## The band gap, minimum optical phonon frequency, bulk modulus and lattice parameter a of crystals with the wurtzite structure

The calculations cover 12 crystals with the wurtzite structure. They were run with PBE in GPAW. The table collects the resulting band gap, minimum optical phonon frequency, bulk modulus and lattice parameter a.

| crystal | band gap (eV) | min. optical phonon at Γ (cm⁻¹) | bulk modulus (GPa) | a (Å) |
|---|---|---|---|---|
| SnC | 0.8 | 97.89 | 125 | 3.585 |
| HgTe | 0.0 | 19.32 | 34 | 4.695 |
| GaAs | 0.1 | 55.07 | 61 | 4.066 |
| CuBr | 0.4 | 34.17 | 42 | 4.054 |
| MgS | 3.4 | 89.24 | 56 | 4.053 |
| CuCl | 0.5 | 35.18 | 49 | 3.830 |
| HgS | 0.0 | 25.44 | 50 | 4.249 |
| AlP | 2.0 | 104.96 | 83 | 3.890 |
| CuI | 1.1 | 35.65 | 38 | 4.310 |
| GaSb | 0.0 | 38.08 | 46 | 4.378 |
| InN | 0.0 | 84.72 | 124 | 3.573 |
| ZnS | 2.1 | 70.12 | 70 | 3.843 |

The highest minimum optical phonon frequency in the table is that of AlP. The lowest is that of HgTe. The bulk modulus and the minimum optical phonon frequency tend to go together. A higher bulk modulus mostly comes with a higher minimum optical phonon frequency. HgS and CuI do not fit the tendency. HgS has a higher bulk modulus (50 GPa, against 38 GPa for CuI). Its minimum optical phonon frequency is lower all the same (25.44 cm⁻¹, against 35.65 cm⁻¹).

With PBE, calculated band gaps usually come out too small compared with measurements.